Computed mean nearest-neighbour distance and net spin moment per atom of selected crystals that contain ruthenium

The following entries cover 11 crystals that contain ruthenium. Their mean nearest-neighbour distance and net spin moment per atom are calculated values, obtained with PBEsol in VASP 6.6.1.

\begin{tabular}{lrr}
\hline
crystal & mean nearest-neighbour distance (Å) & net moment per atom (μB) \\
\hline
TaIr2RuO8 (Cmm2) & 1.97 & 0.022 \\
Ti2TaRuO8 (Immm) & 1.96 & 0.064 \\
TiRuO4 (P2\_1/c) & 1.96 & 0.074 \\
NbCrRu4N6 (P-3m1) & 2.08 & 0.101 \\
Sr2TaRuO6 (P4/mmm) & 2.11 & 0.103 \\
Sr2RuSnO6 (P4/mbm) & 2.12 & 0.142 \\
Ru3Sn2 (R-3m) & 2.68 & 0.186 \\
Sr2RuSnO6 (I4/m) & 2.11 & 0.200 \\
MnRu2Sn (Heusler) & 2.66 & 0.768 \\
FeCo3Ni6Ru2 (Cm) & 2.46 & 0.817 \\
Mn3Ru3Sn2 (P4mm) & 2.63 & 1.050 \\
\hline
\end{tabular}

At one end of the range stands Mn3Ru3Sn2, with a net spin moment per atom of 1.050 μB. At the other stands TaIr2RuO8, with 0.022 μB. There is a general tendency for the net spin moment per atom to be larger in crystals with a larger mean nearest-neighbour distance. One exception is Ru3Sn2: its mean nearest-neighbour distance of 2.68 Å is larger than the 2.46 Å of FeCo3Ni6Ru2, but its net spin moment per atom, 0.186 μB, is smaller than that of FeCo3Ni6Ru2, 0.817 μB. With a mean nearest-neighbour distance of 2.68 Å, Ru3Sn2 nearly matches MnRu2Sn (2.66 Å). Its net spin moment per atom of 0.186 μB, however, is clearly different from the 0.768 μB of MnRu2Sn. Among the entries, 6 crystals contain oxygen. Their mean net spin moment per atom is 0.101 μB, while that of the others is 0.584 μB.

These calculations say nothing about whether each crystal can be prepared, and some of them exist only on paper.